Listed here are 11 point defects in crystals that contain hafnium together with their density of states near the Fermi level and distance to the site's neighbours, each obtained from a PBEsol calculation in GPAW 26.7.0.

```json
[
  {"crystal": "Hf4Co7Ge6", "crystal structure": "Im-3m", "defect": "25% Ti", "DOS within 0.4 eV of the Fermi level (states/eV per atom)": 0.50, "mean distance to neighbours (Å)": 2.725},
  {"crystal": "HfTeSe", "crystal structure": "–", "defect": "25% Nb, sheet", "DOS within 0.4 eV of the Fermi level (states/eV per atom)": 0.37, "mean distance to neighbours (Å)": 2.709},
  {"crystal": "HfSnS4", "crystal structure": "–", "defect": "6.25% Cl, sheet", "DOS within 0.4 eV of the Fermi level (states/eV per atom)": 0.10, "mean distance to neighbours (Å)": 2.752},
  {"crystal": "HfMoSi", "crystal structure": "Pnma", "defect": "25% Al", "DOS within 0.4 eV of the Fermi level (states/eV per atom)": 0.36, "mean distance to neighbours (Å)": 2.724},
  {"crystal": "HfTaC2", "crystal structure": "R-3m", "defect": "25% Sc", "DOS within 0.4 eV of the Fermi level (states/eV per atom)": 0.21, "mean distance to neighbours (Å)": 2.273},
  {"crystal": "Hf4Ti2C3N3", "crystal structure": "C2/m", "defect": "16.7% B", "DOS within 0.4 eV of the Fermi level (states/eV per atom)": 0.25, "mean distance to neighbours (Å)": 2.235},
  {"crystal": "HfSnSe2S2", "crystal structure": "–", "defect": "25% Sb, sheet", "DOS within 0.4 eV of the Fermi level (states/eV per atom)": 0.15, "mean distance to neighbours (Å)": 2.654},
  {"crystal": "HfAl3", "crystal structure": "I4/mmm", "defect": "25% Nb", "DOS within 0.4 eV of the Fermi level (states/eV per atom)": 0.32, "mean distance to neighbours (Å)": 2.852},
  {"crystal": "HfSi2", "crystal structure": "Cmcm", "defect": "25% Ge", "DOS within 0.4 eV of the Fermi level (states/eV per atom)": 0.26, "mean distance to neighbours (Å)": 2.707},
  {"crystal": "Hf2TiVN4", "crystal structure": "Cmmm", "defect": "25% Zr", "DOS within 0.4 eV of the Fermi level (states/eV per atom)": 0.44, "mean distance to neighbours (Å)": 2.196},
  {"crystal": "HfTiSi4", "crystal structure": "Amm2", "defect": "25% Ga", "DOS within 0.4 eV of the Fermi level (states/eV per atom)": 0.29, "mean distance to neighbours (Å)": 2.678}
]
```

Of all entries, HfSnS4 with 6.25% Cl has the lowest density of states near the Fermi level at 0.10 states/eV per atom, and Hf4Co7Ge6 with 25% Ti the highest at 0.50 states/eV per atom. In this table, the distance to the site's neighbours and the density of states near the Fermi level show no clear relation to each other. With distances to the site's neighbours of 2.725 Å and 2.707 Å, Hf4Co7Ge6 with 25% Ti and HfSi2 with 25% Ge are almost alike in this respect, yet their densities of states near the Fermi level of 0.50 states/eV per atom and 0.26 states/eV per atom are clearly apart.